Results for crystals of space group R-3: band gap, volume per atom and formation energy

For 15 crystals of space group R-3, the following table gives the band gap, volume per atom and formation energy as calculated with LDA in VASP. The mean atomic mass is given by the formula and is not a calculated result.

| crystal | band gap (eV) | mean atomic mass (u) | volume per atom (Å³) | formation energy (eV/atom) |
|---|---|---|---|---|
| La2AlGaO6 | 4.229 | 47.05 | 10.96 | -3.4450 |
| AlAgC2O6 | 3.059 | 25.49 | 9.68 | -1.8978 |
| ZnGeO3 | 2.596 | 37.20 | 9.64 | -1.9555 |
| Li2MoSnO6 | 2.440 | 32.45 | 10.19 | -2.2804 |
| Sr2TaBiO6 | 2.232 | 66.12 | 14.37 | -2.9176 |
| TaNbH2O6 | 2.092 | 37.19 | 8.73 | -2.3759 |
| AlAuC2O6 | 1.522 | 34.40 | 9.95 | -1.7190 |
| Li2NbVO6 | 1.351 | 25.37 | 9.53 | -2.7519 |
| AlCuC2O6 | 1.222 | 21.05 | 8.60 | -1.8931 |
| CdSnS3 | 0.420 | 65.46 | 21.35 | -0.5354 |
| MgGeSe3 | 0.000 | 66.77 | 21.76 | -0.5278 |
| CuAuSn2 | 0.000 | 124.48 | 19.93 | -0.1364 |
| YMo6S8 | 0.000 | 61.41 | 17.11 | -1.1172 |
| CoNiC2O6 | 0.000 | 23.76 | 8.46 | -1.3583 |
| FeCoC2O6 | 0.000 | 23.48 | 8.76 | -1.3915 |

The formation energy ranges from -3.4450 eV/atom for La2AlGaO6 to -0.1364 eV/atom for CuAuSn2. The band gap and the formation energy largely run against each other: a larger band gap usually comes with a lower formation energy. The tendency does not hold for AlAgC2O6 and Li2NbVO6. With 3.059 eV against 1.351 eV, AlAgC2O6 has the larger band gap, yet its formation energy is higher: -1.8978 eV/atom against -2.7519 eV/atom. The mean formation energy is -2.1805 eV/atom among the 11 crystals that contain oxygen and -0.5792 eV/atom among the others.

LDA usually gives volumes slightly smaller than measured, and so densities slightly too high.